### Computed formation energy and lattice parameter a across crystals of space group Pm-3m that contain sulfur

The following table gives formation energy and lattice parameter a for each of 8 crystals of space group Pm-3m that contain sulfur, as calculated at the PET-OMat-S level in UPET 0.3.1.

```
crystal,formation energy (eV/atom),a (Å)
Mg3PbS4,-1.0550,5.495
Sc3MnS4,-1.5440,5.204
Ba4Te3S,-1.8122,6.959
Mg3CdS4,-1.1804,5.313
Sn4TeS3,-0.3205,6.015
Sn4Se3S,-0.4266,6.007
La4Se3S,-2.0233,6.052
Cd4TeS3,-0.3783,5.694
```

The formation energy ranges from −2.0233 eV/atom for La4Se3S to −0.3205 eV/atom for Sn4TeS3. In this table, the formation energy and the lattice parameter a show no clear relation to each other.